For 10 crystals of space group R3m that contain phosphorus, density and band gap were calculated with rev-vdW-DF2 using CP2K 2026.2. The results are given below.

```
crystal      density (g/cm³)  band gap (eV)
AlInP2                   3.6            1.3
Ga2In3As3P2              4.9            0.0
SiPbP2                   4.6            0.2
SiSnP2                   3.3            0.6
Y2Pt2SbP                 8.8            0.0
CdSiP2                   3.7            0.0
SiGeP2                   2.9            0.8
HgRuP2                   7.1            0.0
AlIn4P5                  4.2            0.7
Ga5As3P2                 4.7            0.4
```

Band gap and density tend to move in opposite directions here. Crystals with a larger band gap mostly show a lower density. Ga5As3P2 and CdSiP2 do not follow this tendency. Ga5As3P2 has the larger band gap (0.4 eV against 0.0 eV), but its density is higher (4.7 g/cm³ against 3.7 g/cm³). Separating the 3 crystals that contain indium from the others gives mean band gaps of 0.7 eV and 0.3 eV, respectively.